I calculated the mean nearest-neighbour distance, formation energy and density of 10 crystals that contain niobium with LDA in VASP 6.6.1, and the table below lists the results.

| crystal | structure | mean nearest-neighbour distance (Å) | formation energy (eV/atom) | density (g/cm³) |
|---|---|---|---|---|
| NbAl6W | P4/mmm | 2.68 | -0.285 | 6.1 |
| Nb2O5 | I4/mmm | 1.89 | -2.868 | 3.4 |
| NbCu5 | R-3c | 2.51 | 0.161 | 9.3 |
| Ta2NbGe6 | C222 | 2.64 | -0.361 | 10.6 |
| SrLi2Nb2O7 | I4/mmm | 2.03 | -2.960 | 4.8 |
| TaNbW2S8 | Pmm2 | 2.40 | -1.105 | 7.0 |
| Hf2Nb3VN6 | P3m1 | 2.16 | -1.668 | 10.4 |
| NbAlMoC | P-6m2 | 2.29 | -0.382 | 7.0 |
| Ba4Sc2TaNbO12 | I4/mmm | 2.15 | -3.514 | 6.8 |
| LiLaNb2O7 | I-4m2 | 1.99 | -3.208 | 5.2 |

The mean nearest-neighbour distance runs from 1.89 Å for Nb2O5 up to 2.68 Å for NbAl6W. As a rough rule, a higher formation energy comes with a larger mean nearest-neighbour distance in these crystals. I note Nb2O5 as an exception. Against Ba4Sc2TaNbO12, it has the higher formation energy (-2.868 eV/atom against -3.514 eV/atom), while its mean nearest-neighbour distance is smaller (1.89 Å against 2.15 Å).